### Calculated formation energy, maximum zone-centre phonon frequency without LO shift and minimum optical phonon frequency of crystals of four elements

We calculated the formation energy, maximum zone-centre phonon frequency without LO shift and minimum optical phonon frequency of 11 crystals of four elements with MACE-MPA-0, using MACE, and the results are listed below.

```
crystal	structure	formation energy (eV/atom)	max. phonon at Γ, no LO shift (cm⁻¹)	min. optical phonon at Γ (cm⁻¹)
Na2GaInS4	I-4	-0.926	326.36	88
KScHf2O6	Amm2	-3.279	781.70	82
HfTaNbN3	I4mm	-1.278	561.22	82
Ba3Zr2TaO9	P4/mmm	-3.260	630.58	66
Hf2Ta3WC6	Cm	-0.678	732.39	60
RuSnPb2O6	C2/m	-1.289	602.00	50
ZrNb5CN5	P4mm	-1.024	614.67	43
Y3Sc3Ta2O14	C2	-3.489	895.64	-91
RbScTi2O6	I-42m	-2.908	748.66	-220
ZnIn2GeO6	P4/mmm	-1.119	691.07	-290
KErZnH6	P3m1	-0.203	1438.57	-636
```

We do not see any clear link between maximum zone-centre phonon frequency without LO shift and formation energy for these crystals. Phonon frequencies below zero in this table are imaginary frequencies written with a minus sign. Any such frequency means the structure cannot be stable in this form.